Each of the 9 point defects in crystals that contain silicon in this table has its maximum gap near the Fermi level and change in volume per atom from an r2SCANh calculation run in the unnamed plane-wave code.

```
crystal     crystal structure                      defect  max. gap near the Fermi level (eV)  change in volume (%)
Sr3SiO                   Pnma   S-doped, cell of 40 atoms                               1.169                   4.2
Si3N4                  P6_3/m                    8.33% Nb                               2.187                   3.9
SiO2                    I-42d                    6.25% Li                               4.619                   2.4
ZnAg2SiO4                  Pc  Au-doped, cell of 32 atoms                               0.913                   1.6
Si2N2O                 Cmc2_1   W-doped, cell of 60 atoms                               2.647                   1.6
ZnCu2SiSe4             Pmn2_1                      25% Cd                               1.587                   1.5
WSi2                   P6_222  Ge-doped, cell of 27 atoms                               0.521                   0.7
BaSi2                    Pnma  Zn-doped, cell of 48 atoms                               1.202                   0.0
SiC               zinc blende   O-doped, cell of 54 atoms                               1.973                  −0.2
```

Of all the crystals listed, S-doped Sr3SiO has the largest change in volume per atom (4.2 %) and O-doped SiC the smallest change in volume per atom (−0.2 %). No clear link between change in volume per atom and maximum gap near the Fermi level emerges from these rows.